# Calculated mean nearest-neighbour distance, formation energy and density for crystals that contain germanium

Below are calculated mean nearest-neighbour distance, formation energy and density for 12 crystals that contain germanium. Method: PW91, program: VASP 6.6.1. The mean atomic mass column isn't a calculated result. It follows directly from the formula.

| crystal | mean nearest-neighbour distance (Å) | formation energy (eV/atom) | density (g/cm³) | mean atomic mass (u) |
|---|---|---|---|---|
| ZnGeN2 (Pna2_1) | 1.920 | -0.215 | 5.872 | 42 |
| Si3Ge3Pb2 (Cm) | 2.498 | 0.220 | 5.575 | 90 |
| Cu3AuGe4 (P2/m) | 2.535 | 0.058 | 8.222 | 85 |
| SiGe (Cm) | 2.402 | 0.025 | 3.779 | 50 |
| GePbSe2 (P4/mmm) | 2.989 | -0.341 | 6.796 | 109 |
| CdAuGe8 (Cmmm) | 2.577 | 0.178 | 6.795 | 89 |
| SiGe7 (Amm2) | 2.468 | 0.011 | 4.717 | 67 |
| SiGe (R-3m) | 2.420 | 0.026 | 3.781 | 50 |
| ZrGeO4 (P-4m2) | 1.968 | -2.370 | 5.729 | 38 |
| W2MoSiGe5 (C2) | 2.635 | 0.044 | 10.339 | 95 |
| Si3GeSn2 (Cm) | 2.484 | 0.114 | 4.212 | 66 |
| W2MoGe6 (C222) | 2.672 | 0.089 | 10.655 | 100 |

The density runs from 3.779 g/cm³ for SiGe (Cm) up to 10.655 g/cm³ for W2MoGe6. On the whole, mean nearest-neighbour distance goes up with density: where the density is higher, the mean nearest-neighbour distance tends to be larger too. Compare ZnGeN2 and Si3GeSn2: ZnGeN2 has a density of 5.872 g/cm³ and Si3GeSn2 one of 4.212 g/cm³, so ZnGeN2 has the higher density. Its mean nearest-neighbour distance is smaller, though: 1.920 Å for ZnGeN2, 2.484 Å for Si3GeSn2.